Titanium vacancies: outward shift of the neighbours, maximum shift of a host atom and density of states near the Fermi level

The table lists the outward shift of the neighbours, maximum shift of a host atom and density of states near the Fermi level of 9 titanium vacancies. All values were calculated with r2SCAN in the unnamed code.

| crystal | crystal structure | defect | mean outward shift of neighbours (Å) | max. shift of a host atom (Å) | DOS within 0.4 eV of the Fermi level (states/eV per atom) |
|---|---|---|---|---|---|
| Ti | hcp | Ti vacancy, cell of 35 atoms | 0.0 | 0.05 | 1.10 |
| TiWC2 | P-6m2 | Ti vacancy, cell of 31 atoms | 0.0 | 0.06 | 0.32 |
| TiGa3 | Cu3Au type | Ti vacancy, cell of 31 atoms | -0.1 | 0.08 | 0.42 |
| Ti2AlC | P6_3/mmc | Ti vacancy, cell of 31 atoms | 0.1 | 0.09 | 0.50 |
| Hf2TiNb3N6 | P3m1 | Ti vacancy, cell of 47 atoms | 0.1 | 0.10 | 0.30 |
| ZrHf2TiN4 | C2/m | Ti vacancy, cell of 31 atoms | 0.1 | 0.11 | 0.30 |
| ZrHf3Ti2N6 | C2/m | Ti vacancy, cell of 23 atoms | 0.1 | 0.12 | 0.29 |
| HfTi7Si8 | Pm | Ti vacancy (site 2 of 7), cell of 31 atoms | -0.1 | 0.12 | 0.43 |
| TiNbSi4 | Amm2 | Ti vacancy, cell of 29 atoms | -0.1 | 0.17 | 0.29 |

Crystals with a higher density of states near the Fermi level tend to have a smaller maximum shift of a host atom. The trend is not strict. The trend does not hold for the Ti vacancy in HfTi7Si8 and the Ti vacancy in Hf2TiNb3N6. The Ti vacancy in HfTi7Si8 has a higher density of states near the Fermi level than the Ti vacancy in Hf2TiNb3N6 (0.43 states/eV per atom and 0.30 states/eV per atom). Its maximum shift of a host atom of 0.12 Å is still larger than the 0.10 Å of the Ti vacancy in Hf2TiNb3N6.